# Crystals of three elements: bulk modulus, shear modulus, Debye temperature and mean nearest-neighbour distance

This table contains 10 crystals of three elements together with their bulk modulus, shear modulus, Debye temperature and mean nearest-neighbour distance, each calculated with MACE-MPA-0 as implemented in MACE.

| crystal | structure | bulk modulus (GPa) | shear modulus (GPa) | elastic Debye temperature (K) | mean nearest-neighbour distance (Å) |
|---|---|---|---|---|---|
| RuW3Mo2 | Amm2 | 287.27 | 96 | 339 | 2.6923 |
| TiNiSi | P-62m | 165.48 | 78 | 522 | 2.4266 |
| TiCo2Mo | Cmmm | 201.81 | 62 | 388 | 2.6209 |
| NbBiO4 | Cmmm | 158.18 | 58 | 394 | 2.0703 |
| Y5GaN6 | P-6m2 | 109.51 | 49 | 407 | 2.2684 |
| Mg2PbS3 | P-3m1 | 64.52 | 36 | 335 | 2.6981 |
| ZrGeO4 | P2/c | 157.50 | 31 | 362 | 1.9317 |
| Al3GaPt2 | Pn-3m | 111.13 | 31 | 244 | 2.5762 |
| CoAgAu2 | Pmm2 | 125.04 | 28 | 188 | 2.8155 |
| BaMgGa | P4/nmm | 24.13 | 14 | 193 | 3.1318 |

For most pairs of crystals in the table, the one with the higher Debye temperature has the smaller mean nearest-neighbour distance. Compared with ZrGeO4, TiNiSi has a higher Debye temperature (522 K against 362 K) and nevertheless a larger mean nearest-neighbour distance (2.4266 Å against 1.9317 Å). The mean nearest-neighbour distance ranges from 1.9317 Å for ZrGeO4 to 3.1318 Å for BaMgGa. TiCo2Mo and NbBiO4 have nearly the same Debye temperature (388 K and 394 K) but clearly different values of mean nearest-neighbour distance (2.6209 Å and 2.0703 Å).